The table lists the effective hole masses of 17 crystals of space group P3m1, calculated with r2SCAN in VASP. Structural relaxation had been carried out separately, with PBEsol. The mean atomic mass comes from the formula, not from the calculations.

```
crystal,mean atomic mass (u),hole mass (mₑ)
Mg2Zn2SeS3,44,0.64
YGaN2,47,3.76
InB2N3,30,0.60
SiSnC2,43,0.47
SiGe2SnO8,35,2.70
Zn3CdTe4,102,0.31
LaScSe3,84,0.51
Mg3CdO4,31,1.28
BaInAs,109,0.25
Mg4TeSe3,58,0.55
AlInBN3,32,0.63
LaY3O6,50,1.17
Mg3Cd3SeS5,54,0.61
HfSi5C6,33,0.74
Mg8Hg4Te7Se4S,93,0.24
CdSnTeS,98,0.38
CaMg2BiP,66,0.25
```

The effective hole mass of YGaN2, 3.76 mₑ, is the largest in the table, and that of Mg8Hg4Te7Se4S, 0.24 mₑ, is the smallest. The effective hole mass and the mean atomic mass tend to move in opposite directions across the table. An exception is YGaN2: its effective hole mass is larger than that of InB2N3 (3.76 mₑ against 0.60 mₑ), yet its mean atomic mass is higher (47 u against 30 u). For the 3 crystals that contain oxygen, the effective hole mass averages 1.72 mₑ. The remaining crystals average 0.71 mₑ.